### Crystals that contain zirconium: band gaps

Using GPAW 26.7.0 at the WC level, we calculated the band gaps of 8 crystals that contain zirconium. The values are listed below. The geometries come from an earlier relaxation with PBE. The mean atomic mass is determined by the formula and does not depend on the calculations.

| crystal | structure | band gap (eV) | mean atomic mass (u) |
|---|---|---|---|
| Sr2Zr2Te3O3 | Pmmm | 0.000 | 78.85 |
| Zr4Pt3RuSi4 | Pm | 0.000 | 96.96 |
| ZrTiPb2O6 | P4mm | 1.684 | 64.95 |
| ZrSnPb2O6 | P4/mmm | 2.149 | 72.03 |
| Ba2ZrTiO6 | Pmm2 | 2.171 | 50.97 |
| ZrHfPb2O6 | P4/mmm | 2.254 | 78.01 |
| CaZr2PbO6 | Pmm2 | 3.206 | 52.57 |
| ZrSiO4 | F222 | 4.858 | 30.55 |

If the crystals are compared in pairs, the one with the larger band gap usually has the lower mean atomic mass. Compare ZrHfPb2O6 with ZrTiPb2O6: ZrHfPb2O6 has the larger band gap (2.254 eV against 1.684 eV) but the higher mean atomic mass (78.01 u against 64.95 u). Calculations of this kind do not tell us whether all of these crystals can actually be made, and some of them exist only on paper.